Here we compare 9 crystals that contain silicon in terms of their Debye temperature, density and volume per atom. The values were computed with MACE-MPA-0, using MACE 0.3.16. The mean atomic mass is not a result of the calculations. It follows directly from the chemical formula.

| crystal | structure | mean atomic mass (u) | elastic Debye temperature (K) | density (g/cm³) | volume per atom (Å³) |
|---|---|---|---|---|---|
| NiPt7Si5Ge3 | Pm | 111.4 | 297 | 12.0 | 15.5 |
| Sr3SiS | Imma | 64.6 | 166 | 3.1 | 34.4 |
| Si4Ge3Sn3PbC5 | Pm | 59.6 | 311 | 5.7 | 17.5 |
| CoNiPd2Si4 | Pm | 55.4 | 434 | 6.9 | 13.3 |
| Si3Ge2PbN8 | Pm | 39.2 | 455 | 5.3 | 12.3 |
| NbSiCN | P4/mmm | 36.8 | 563 | 5.7 | 10.7 |
| Ti2NbSiC4 | P3m1 | 33.1 | 494 | 4.3 | 12.9 |
| Si9Ge | R3m | 32.5 | 517 | 2.6 | 20.7 |
| Ti5SiC6 | P31m | 28.3 | 666 | 4.0 | 11.8 |

In this set, no crystal exceeds Ti5SiC6 in Debye temperature (666 K), and none falls below Sr3SiS (166 K). On the whole, the Debye temperature is lower in crystals whose mean atomic mass is higher, although not in every case. One exception is NiPt7Si5Ge3: its mean atomic mass of 111.4 u is higher than that of Sr3SiS (64.6 u), but its Debye temperature, 297 K, is higher than the 166 K of Sr3SiS.

Calculations of this kind do not tell us whether all of these crystals can be made, and some of them exist only on paper.